Listed in this table are 9 crystals that contain lanthanum, together with their Young's modulus, mean nearest-neighbour distance and elastic constant C33. All values were calculated with MACE-MPA-0 using MACE.

\begin{tabular}{lrrr}
\hline
crystal & Young's modulus (GPa) & mean nearest-neighbour distance (Å) & C33 (GPa) \\
\hline
LaLuScAlO6 (R3) & 159.2 & 2.04 & 168.64 \\
La2AlNiO6 (P4/mmm) & 257.5 & 2.07 & 270.35 \\
La5YO9 (R3) & 82.3 & 2.38 & 128.97 \\
La2NbCoS6 (P4/mmm) & 66.0 & 2.48 & 144.91 \\
LaCo2SiGe (I4mm) & 167.0 & 2.48 & 164.80 \\
La2CoNiSe6 (R-3) & 49.3 & 2.58 & 84.19 \\
LaGa2FePt (I-4m2) & 76.2 & 2.66 & 108.74 \\
LaYTe3 (P3m1) & 28.2 & 3.16 & 45.50 \\
RbLaBi (I4/mmm) & 28.8 & 3.56 & 33.88 \\
\hline
\end{tabular}

The mean nearest-neighbour distance generally decreases as the elastic constant C33 increases. Where the elastic constant C33 is higher, the mean nearest-neighbour distance is for the most part smaller. An exception is found in LaCo2SiGe and La5YO9. The elastic constant C33 of LaCo2SiGe is higher (164.80 GPa against 128.97 GPa), but its mean nearest-neighbour distance, at 2.48 Å, is larger than that of La5YO9, at 2.38 Å. At the upper end of the range in mean nearest-neighbour distance stands RbLaBi, with 3.56 Å. At the lower end stands LaLuScAlO6, with 2.04 Å.